## Calculated heat capacity at 300 K, density and transverse speed of sound of crystals of space group Pm-3m that contain chlorine

This table collects the calculated heat capacity at 300 K, density and transverse speed of sound of 13 crystals of space group Pm-3m that contain chlorine. VASP 6.6.1 serves for all calculations, which use PBEsol.

```json
[
  {"crystal": "Ag4Br3Cl", "isobaric heat capacity at 300 K (J/(K·mol of atoms))": 26, "density (g/cm³)": 6.607, "transverse speed of sound (km/s)": 1.22},
  {"crystal": "Cs3RbCl4", "isobaric heat capacity at 300 K (J/(K·mol of atoms))": 26, "density (g/cm³)": 3.265, "transverse speed of sound (km/s)": 1.47},
  {"crystal": "Rb4Br3Cl", "isobaric heat capacity at 300 K (J/(K·mol of atoms))": 26, "density (g/cm³)": 3.288, "transverse speed of sound (km/s)": 1.48},
  {"crystal": "CsRb3Cl4", "isobaric heat capacity at 300 K (J/(K·mol of atoms))": 26, "density (g/cm³)": 2.996, "transverse speed of sound (km/s)": 1.61},
  {"crystal": "K4Br3Cl", "isobaric heat capacity at 300 K (J/(K·mol of atoms))": 26, "density (g/cm³)": 2.625, "transverse speed of sound (km/s)": 1.81},
  {"crystal": "Rb3KCl4", "isobaric heat capacity at 300 K (J/(K·mol of atoms))": 26, "density (g/cm³)": 2.668, "transverse speed of sound (km/s)": 1.81},
  {"crystal": "K4ICl3", "isobaric heat capacity at 300 K (J/(K·mol of atoms))": 26, "density (g/cm³)": 2.355, "transverse speed of sound (km/s)": 1.89},
  {"crystal": "CsK3Cl4", "isobaric heat capacity at 300 K (J/(K·mol of atoms))": 26, "density (g/cm³)": 2.397, "transverse speed of sound (km/s)": 1.89},
  {"crystal": "Na4ICl3", "isobaric heat capacity at 300 K (J/(K·mol of atoms))": 26, "density (g/cm³)": 2.689, "transverse speed of sound (km/s)": 2.16},
  {"crystal": "Na4BrCl3", "isobaric heat capacity at 300 K (J/(K·mol of atoms))": 25, "density (g/cm³)": 2.517, "transverse speed of sound (km/s)": 2.40},
  {"crystal": "KNa3Cl4", "isobaric heat capacity at 300 K (J/(K·mol of atoms))": 26, "density (g/cm³)": 2.115, "transverse speed of sound (km/s)": 2.50},
  {"crystal": "K4H3Cl", "isobaric heat capacity at 300 K (J/(K·mol of atoms))": 22, "density (g/cm³)": 1.579, "transverse speed of sound (km/s)": 2.59},
  {"crystal": "Li4BrCl3", "isobaric heat capacity at 300 K (J/(K·mol of atoms))": 25, "density (g/cm³)": 2.587, "transverse speed of sound (km/s)": 2.94}
]
```

The transverse speed of sound and the density run in opposite directions: where the transverse speed of sound is higher, the density is usually lower. Li4BrCl3 and K4ICl3 illustrate a departure: the transverse speed of sound is 2.94 km/s for Li4BrCl3 and 1.89 km/s for K4ICl3, but the density of Li4BrCl3 (2.587 g/cm³) is higher than that of K4ICl3 (2.355 g/cm³). With 2.94 km/s, Li4BrCl3 reaches the highest transverse speed of sound of the set. Ag4Br3Cl marks the other end with 1.22 km/s. The 4 crystals that contain rubidium have a mean transverse speed of sound of 1.59 km/s, and the remaining ones a mean transverse speed of sound of 2.16 km/s.